We calculated the density and volume per atom of 20 crystals of space group Cm with CHGNet 0.3.0, using the chgnet package, and the results are given below. The mean atomic mass followed directly from the chemical formula.

<table>
<tr><th>crystal</th><th>mean atomic mass (u)</th><th>density (g/cm³)</th><th>volume per atom (Å³)</th></tr>
<tr><td>TaW3Mo2</td><td>154.06</td><td>15.634</td><td>16.364</td></tr>
<tr><td>Ge2Sb2Te5</td><td>114.09</td><td>6.050</td><td>31.313</td></tr>
<tr><td>Mg3ZnCd2Te6</td><td>94.06</td><td>4.601</td><td>33.946</td></tr>
<tr><td>In2AsP</td><td>83.88</td><td>4.972</td><td>28.015</td></tr>
<tr><td>TaNb3AsP3</td><td>78.44</td><td>7.883</td><td>16.523</td></tr>
<tr><td>ZnCd3Se2S2</td><td>78.08</td><td>4.933</td><td>26.286</td></tr>
<tr><td>AlGa5As6</td><td>68.76</td><td>4.801</td><td>23.783</td></tr>
<tr><td>MgSn5O6</td><td>59.49</td><td>4.994</td><td>19.780</td></tr>
<tr><td>Ta3VN4O4</td><td>59.48</td><td>7.396</td><td>13.354</td></tr>
<tr><td>Al6Sb3As2P</td><td>59.00</td><td>3.812</td><td>25.701</td></tr>
<tr><td>ZnFeSeS</td><td>58.06</td><td>4.459</td><td>21.622</td></tr>
<tr><td>W3MoO12</td><td>52.47</td><td>6.006</td><td>14.505</td></tr>
<tr><td>HfTi2Nb3C5N</td><td>52.25</td><td>7.768</td><td>11.169</td></tr>
<tr><td>Al2GaIn5N8</td><td>50.62</td><td>6.029</td><td>13.940</td></tr>
<tr><td>Hf2TiVO8</td><td>48.65</td><td>6.031</td><td>13.395</td></tr>
<tr><td>BaSr3Si4N8</td><td>39.04</td><td>4.523</td><td>14.332</td></tr>
<tr><td>Mg5CdS6</td><td>35.52</td><td>2.497</td><td>23.625</td></tr>
<tr><td>GaAlN2</td><td>31.18</td><td>4.644</td><td>11.149</td></tr>
<tr><td>Sc2AlGaN4</td><td>30.33</td><td>4.861</td><td>10.361</td></tr>
<tr><td>Al7GaN8</td><td>23.17</td><td>3.579</td><td>10.747</td></tr>
</table>

Where the mean atomic mass was higher, the volume per atom was usually larger too. This did not hold for Ta3VN4O4 and Mg5CdS6. Ta3VN4O4 had a higher mean atomic mass (59.48 u, against 35.52 u for Mg5CdS6), and yet its volume per atom was smaller: 13.354 Å³ against 23.625 Å³. Another pair that did not follow the tendency was TaW3Mo2 and Al6Sb3As2P. TaW3Mo2 had the higher mean atomic mass (154.06 u versus 59.00 u), but its volume per atom was smaller, at 16.364 Å³ against 25.701 Å³.